**Maximum atomic spin moment and mean nearest-neighbour distance of crystals of space group P4mm that contain nickel**

The following table gives the maximum atomic spin moment and mean nearest-neighbour distance for 6 crystals of space group P4mm that contain nickel. Every entry is the result of an AM05 calculation performed with VASP 6.6.1.

| crystal | max. spin moment of an atom (μB) | mean nearest-neighbour distance (Å) |
|---|---|---|
| FeCo3Ni3Pt | 2.701 | 2.4722 |
| MnFeCo3Ni3 | 2.625 | 2.4421 |
| CoNiPtRu3 | 0.883 | 2.5457 |
| FeCo3Ni3Pd | 2.666 | 2.4676 |
| Fe3CoNiPt | 2.742 | 2.4716 |
| Mn3CoNiPt | 3.569 | 2.5027 |

For these crystals, maximum atomic spin moment and mean nearest-neighbour distance seem to vary independently of one another. No crystal in the table exceeds CoNiPtRu3 in mean nearest-neighbour distance (2.5457 Å), and none falls below MnFeCo3Ni3 (2.4421 Å).